### Crystals that contain scandium: band gaps

For this part of the report, 17 crystals that contain scandium were calculated with PBE in Quantum ESPRESSO, and their band gaps are given in the table. Before these calculations, all structures had been relaxed with LDA. The mean atomic mass was not calculated in the runs. It was worked out from the chemical formula. Calculations with PBE usually give band gaps below the measured values.

```
crystal	band gap (eV)	mean atomic mass (u)
ScAlGaN3 (P3m1)	1.4	31
ScInO3 (R-3)	3.5	42
Sc2TaNbO8 (P2)	3.9	41
Sc2AlGaO6 (R3)	4.5	28
ScN (P6_3/mmc)	0.4	29
Sc2CdS4 (I-4)	2.3	47
Sc2ZnO4 (spinel)	3.2	31
Sc3InN4 (Pmmm)	0.7	38
ScNbO4 (P2/c)	3.7	34
ScGaO3 (R-3)	4.5	33
ScTiO3 (R3c)	0.0	28
Sc2CdS4 (Ama2)	1.8	47
YSc6InN8 (Pm)	0.2	37
ScTaPb2O6 (P4/mmm)	2.1	74
Ba2ScTaO6 (P4/mmm)	1.1	60
ScAlInN3 (P3m1)	1.7	38
ScAlN2 (P-6m2)	1.8	25
```

I looked for a link between band gap and mean atomic mass but found none that was clear in these data.